The table lists the density of states near the Fermi level and work function of 9 films that contain platinum, calculated with PW91 in SIESTA. Structural relaxation was carried out earlier with a separate method, PBE.

```
crystal          crystal structure    film  DOS within 0.2 eV of the Fermi level (states/eV per atom)  work function (eV)
VNiPt(010)                    Imm2   5.5 Å                                                       1.70                 4.2
Ni3Pt(111)              Cu3Au type   8.4 Å                                                       1.66                 5.0
Fe2Ni9Pt(0001)               P-3m1  18.6 Å                                                       1.12                 4.9
CuPt(11-20)                WC type   6.8 Å                                                       0.64                 4.6
ZrPtGe2(100)                Pmn2_1   4.1 Å                                                       0.51                 4.3
ZrPtSi2(100)                Pmn2_1   4.1 Å                                                       0.50                 4.4
PdPtSi(100)                  I-4m2   4.1 Å                                                       0.42                 5.1
AlPt(110)                    P2_13  10.4 Å                                                       0.36                 4.5
Na4PdPtAs4(100)               C2/m  20.4 Å                                                       0.12                 2.1
```

- The density of states near the Fermi level is highest for VNiPt(010) and lowest for Na4PdPtAs4(100).
- We find no clear link between the work function and the density of states near the Fermi level in this set.
- Separating the 3 crystals that contain nickel from the rest gives mean density of states near the Fermi level values of 1.49 states/eV per atom and 0.42 states/eV per atom, respectively.